Calculations with PET-MAD-S 1.6 in UPET gave outward shift of the neighbours and maximum shift of a host atom for 19 point defects in crystals that contain carbon. The table collects the results.

| crystal | crystal structure | defect | mean outward shift of neighbours (Å) | max. shift of a host atom (Å) |
|---|---|---|---|---|
| GeSn3C2 | I-4m2 | Sn vacancy (2-fold site), cell of 29 atoms | -0.527 | 1.016 |
| Si3Ge2C | I-4m2 | C-on-Ge antisite, cell of 30 atoms | -0.354 | 0.425 |
| WSiC2 | R3m | C-on-W antisite, cell of 28 atoms | -0.210 | 0.311 |
| TaC | P6_3mc | C vacancy (site 1 of 2), cell of 31 atoms | -0.165 | 0.197 |
| KAgMo2C2 | P-6m2 | C vacancy, cell of 23 atoms | -0.156 | 0.162 |
| Hf2TiCN2 | Imm2 | C-on-N antisite (site 2 of 2), cell of 30 atoms | -0.024 | 0.045 |
| Si2Ge3C | Imm2 | C vacancy, cell of 29 atoms | -0.003 | 0.299 |
| Ta8C5 | R-3m | Ta vacancy (3-fold site), cell of 25 atoms | 0.008 | 0.085 |
| TiNbCN | R3m | Nb-on-Ti antisite, cell of 28 atoms | 0.034 | 0.044 |
| Hf2Ti3C2N3 | R3m | Ti vacancy (site 3 of 3), cell of 39 atoms | 0.080 | 0.111 |
| Ti2CN | R-3m | N vacancy, cell of 27 atoms | 0.082 | 0.089 |
| Hf2Ta3C5 | C2/m | C vacancy (site 1 of 3), cell of 29 atoms | 0.085 | 0.127 |
| Ta3Nb3C2N4 | Cm | Ta vacancy (next to 1 C and 5 N), cell of 35 atoms | 0.107 | 0.130 |
| GeSn4C3 | R3m | Sn-on-Ge antisite, cell of 32 atoms | 0.121 | 0.151 |
| ZrHf4C5 | R-3m | C vacancy (site 1 of 3), cell of 29 atoms | 0.121 | 0.134 |
| ScNbC2 | R-3m | Nb vacancy, −0.5% biaxial strain in the (0001) plane, cell of 27 atoms | 0.137 | 0.145 |
| SiC | R3m | Si vacancy (site 3 of 5), cell of 39 atoms | 0.217 | 0.244 |
| Si3Pb2C5 | C2 | C vacancy (site 3 of 3), cell of 29 atoms | 0.252 | 0.265 |
| HfSi4C5 | I-4 | Si-on-C antisite (next to 1 Hf and 3 Si), cell of 40 atoms | 0.305 | 0.467 |

Across this table, knowing the maximum shift of a host atom of a crystal says little about its outward shift of the neighbours. The 4 crystals that contain germanium have a mean outward shift of the neighbours of -0.191 Å. For the others the mean is 0.058 Å. Of the crystals in the table, the Si-on-C antisite in HfSi4C5 has the largest outward shift of the neighbours, at 0.305 Å. The smallest outward shift of the neighbours belongs to the Sn vacancy in GeSn3C2, at -0.527 Å.